Computed maximum atomic spin moment, distance to the site's neighbours and change in volume per atom for a set of cadmium-doped crystals

Listed: maximum atomic spin moment, distance to the site's neighbours and change in volume per atom of 8 cadmium-doped crystals. All values were calculated with HSE06 in the unnamed code.

```
crystal     crystal structure                      defect  max. spin moment of an atom (μB)  mean distance to neighbours (Å)  change in volume (%)
MgAl2O4                  Cmcm  Cd-doped, cell of 70 atoms                             0.395                             2.14                   2.1
SrAl4O7                  C2/c  Cd-doped, cell of 48 atoms                             0.583                             2.15                   2.6
LiNbO3                    R3c  Cd-doped, cell of 40 atoms                             0.808                             2.23                   3.0
Li2O             antifluorite  Cd-doped, cell of 48 atoms                             0.129                             2.28                   6.0
MnB2                   P6/mmm  Cd-doped, cell of 24 atoms                             3.894                             2.47                   7.5
Ga2S3                    P6_1  Cd-doped, cell of 30 atoms                             0.406                             2.54                   1.9
TaAlCo2               Heusler  Cd-doped, cell of 32 atoms                             1.396                             2.65                   1.4
Cs3K2AgSb2               R-3m  Cd-doped, cell of 32 atoms                             0.031                             2.72                   1.7
```

In this set, the maximum atomic spin moment and the change in volume per atom appear unrelated. The maximum atomic spin moment of Cd-doped MnB2, 3.894 μB, is the largest maximum atomic spin moment in the table. At the other end stands Cd-doped Cs3K2AgSb2 with 0.031 μB.